Mean nearest-neighbour distance, density and band gap of crystals of space group I4mm

The table below lists the mean nearest-neighbour distance, density and band gap of 7 crystals of space group I4mm. All values were calculated with PBE in GPAW.

| crystal | mean nearest-neighbour distance (Å) | density (g/cm³) | band gap (eV) |
|---|---|---|---|
| CaLaAlO4 | 2.069 | 5.16 | 3.09 |
| SrLaAlO4 | 2.103 | 5.79 | 3.15 |
| BaLaAlO4 | 2.153 | 6.25 | 2.82 |
| YScInN3 | 2.272 | 6.13 | 0.70 |
| CoPtRuSi6 | 2.389 | 6.52 | 0.00 |
| VW3Si7Ge | 2.591 | 8.78 | 0.00 |
| Ca4BiAs | 3.111 | 4.00 | 0.00 |

The series CaLaAlO4 3.09 eV, SrLaAlO4 3.15 eV, BaLaAlO4 2.82 eV gave a band gap that did not vary monotonically down the group. In most cases, a larger mean nearest-neighbour distance was accompanied by a smaller band gap. A comparison of SrLaAlO4 and CaLaAlO4 gave a contrary result: SrLaAlO4 had a larger mean nearest-neighbour distance (2.103 Å, against 2.069 Å for CaLaAlO4), but its band gap was larger (3.15 eV, against 3.09 eV). Averaged over the 3 crystals that contain aluminium, the band gap was 3.02 eV, compared with 0.17 eV for the remaining crystals. PBE is known to give somewhat larger volumes than measurement, leading to slightly underestimated densities.